**Computed density and mean nearest-neighbour distance of crystals that contain germanium**

The table lists 6 crystals that contain germanium. For each, the density and mean nearest-neighbour distance come from revPBE calculations run in ABINIT 10.8.3.

```
crystal         structure  density (g/cm³)  mean nearest-neighbour distance (Å)
GeO2                Fd-3m             2.71                               1.7340
MgGeN2               P3m1             4.13                               1.9010
TiGeO3   cubic perovskite             4.72                               2.1116
ZnGeN2                R3m             5.65                               1.9020
SiGe5N8             F-43m             5.95                               1.9051
HfGeO4              P-4m2             7.84                               1.9533
```

Crystals with a larger mean nearest-neighbour distance mostly have a higher density as well, though not without exceptions. Compare TiGeO3 with SiGe5N8: mean nearest-neighbour distance 2.1116 Å against 1.9051 Å, density 4.72 g/cm³ against 5.95 g/cm³. The mean nearest-neighbour distance of TiGeO3 is larger, and still its density is lower.